### Data brief on crystals that contain oxygen: mean nearest-neighbour distance and minimum direct gap

The table lists 12 crystals that contain oxygen with their mean nearest-neighbour distance and minimum direct gap. I calculated all values with r2SCAN in VASP.

<table>
<tr><th>crystal</th><th>mean nearest-neighbour distance (Å)</th><th>minimum direct gap (eV)</th></tr>
<tr><td>LiAlPb2O6 (P-31m)</td><td>2.012</td><td>0.37</td></tr>
<tr><td>SrO (P6_3/mmc)</td><td>2.471</td><td>3.00</td></tr>
<tr><td>Yb2Ti2O7 (Fd-3m)</td><td>2.008</td><td>3.15</td></tr>
<tr><td>Ba2BiSbO6 (R-3)</td><td>2.186</td><td>3.28</td></tr>
<tr><td>Ge2N2O (Imm2)</td><td>1.803</td><td>3.49</td></tr>
<tr><td>Sr4Nb2O9 (P-3m1)</td><td>2.124</td><td>3.53</td></tr>
<tr><td>LuNb2AlO8 (Cm)</td><td>1.912</td><td>3.77</td></tr>
<tr><td>GeO2 (P3_121)</td><td>1.761</td><td>4.15</td></tr>
<tr><td>Li4GeCO6 (C2)</td><td>1.641</td><td>5.13</td></tr>
<tr><td>ZrSi2O6 (C222)</td><td>1.653</td><td>5.82</td></tr>
<tr><td>CO2 (P3_121)</td><td>1.394</td><td>7.10</td></tr>
<tr><td>CO2 (I-42d)</td><td>1.394</td><td>8.84</td></tr>
</table>

I see a tendency for a larger mean nearest-neighbour distance to go with a smaller minimum direct gap. It is not without exceptions. Compare Ba2BiSbO6 with LiAlPb2O6: Ba2BiSbO6 has the larger mean nearest-neighbour distance (2.186 Å versus 2.012 Å), but a minimum direct gap (3.28 eV) that is larger than that of LiAlPb2O6 (0.37 eV).